## Density of states near the Fermi level and work function of films that contain silicon from calculation

For 12 films that contain silicon, the density of states near the Fermi level and work function given in the table were obtained from r2SCAN calculations performed with VASP 6.6.1. All calculations were carried out on structures that had been relaxed beforehand using PBEsol.

```
crystal        crystal structure    film  DOS within 0.2 eV of the Fermi level (states/eV per atom)  work function (eV)
TiVSi2(100)                 Immm   3.4 Å                                                       0.86               3.633
Ta2WSi6(001)                C222  13.0 Å                                                       0.55               3.971
CaSi2(10-11)                R-3m   6.5 Å                                                       0.41               4.022
TiNbSi4(110)                F222   4.1 Å                                                       0.67               4.101
TiSi2(001)                  Cmcm   3.6 Å                                                       0.64               4.317
NbReSi(10-10)              P-62m   5.9 Å                                                       0.86               4.487
NbSiAs(100)               P4/nmm   7.0 Å                                                       0.53               4.505
Pd2SiGe(100)              Pmn2_1   5.2 Å                                                       0.37               4.589
PdPtSiGe(010)             P2_1/m   7.2 Å                                                       0.40               4.765
CoPdSi2(001)                P2_1   9.2 Å                                                       0.55               4.800
Si4GeC(010)                 Imm2   7.3 Å                                                       0.18               4.847
PdPtSi(100)                I-4m2  10.1 Å                                                       0.33               5.104
```

The work function tends to decrease as the density of states near the Fermi level increases, so that crystals whose density of states near the Fermi level is higher mostly show a smaller work function. Not all pairs follow the trend. For NbReSi(10-10), the density of states near the Fermi level is higher than for Ta2WSi6(001) (0.86 states/eV per atom against 0.55 states/eV per atom), while the work function of NbReSi(10-10) (4.487 eV) is larger than that of Ta2WSi6(001) (3.971 eV). Averaged over the 4 crystals that contain palladium, the work function is 4.814 eV, compared with 4.235 eV for the others.